## Crystals of space group P-4m2 that contain oxygen: density and minimum direct gap

For 6 crystals of space group P-4m2 that contain oxygen I calculated the density and minimum direct gap with r2SCAN, using the unnamed code, and collected the results in the table below.

| crystal | density (g/cm³) | minimum direct gap (eV) |
|---|---|---|
| NbAlO4 | 5.176 | 2.6 |
| YNbO4 | 5.937 | 2.5 |
| NbGaO4 | 6.123 | 2.7 |
| HfTi3O8 | 6.138 | 2.8 |
| NbInO4 | 6.697 | 2.7 |
| HfGeO4 | 8.267 | 1.8 |

The highest density in the table belongs to HfGeO4 (8.267 g/cm³). The lowest belongs to NbAlO4 (5.176 g/cm³). In this table I can't see any clear relation between minimum direct gap and density. Take NbAlO4 5.176 g/cm³, NbGaO4 6.123 g/cm³, NbInO4 6.697 g/cm³. Only one element changes, moving down the periodic table, and the density goes up at each step.